Below are formation energy, maximum atomic spin moment, density and mean nearest-neighbour distance of 10 crystals that contain nickel. All values were calculated in GPAW with PBE.

| crystal | structure | formation energy (eV/atom) | max. spin moment of an atom (μB) | density (g/cm³) | mean nearest-neighbour distance (Å) |
|---|---|---|---|---|---|
| InNi6Sn | P4/mmm | −0.1174 | 0.174 | 9.340 | 2.6318 |
| Al5Co4Ni | P4/m | −0.5892 | 0.274 | 6.048 | 2.4775 |
| Ni2AuIr | Pmmm | 0.1187 | 0.330 | 15.376 | 2.5743 |
| Fe3NiP4 | Cm | −0.3464 | 0.819 | 6.366 | 2.2872 |
| Al7Co2Ni2Cu4 | P3m1 | −0.1435 | 1.500 | 5.284 | 2.4390 |
| CoNiPdPt | P4mm | −0.0260 | 1.966 | 13.009 | 2.6452 |
| MnNiP | P-62m | −0.5432 | 2.357 | 6.978 | 2.2628 |
| FeNi3 | Cu3Au type | −0.0917 | 2.883 | 8.640 | 2.5072 |
| MnFeNiPd | Pmmm | 0.0029 | 3.381 | 8.724 | 2.6270 |
| MnNiPdPt | Pmmm | −0.2199 | 3.550 | 12.397 | 2.6770 |

The largest mean nearest-neighbour distance belongs to MnNiPdPt, at 2.6770 Å. The smallest mean nearest-neighbour distance belongs to MnNiP, at 2.2628 Å. Where the mean nearest-neighbour distance is larger, the density is mostly higher as well. The trend does not hold for InNi6Sn and Ni2AuIr. InNi6Sn has the larger mean nearest-neighbour distance, 2.6318 Å against 2.5743 Å, but its density is lower, 9.340 g/cm³ against 15.376 g/cm³. Al5Co4Ni and MnNiP also depart from the tendency: the mean nearest-neighbour distance of Al5Co4Ni is larger (2.4775 Å against 2.2628 Å), but its density is lower (6.048 g/cm³ against 6.978 g/cm³).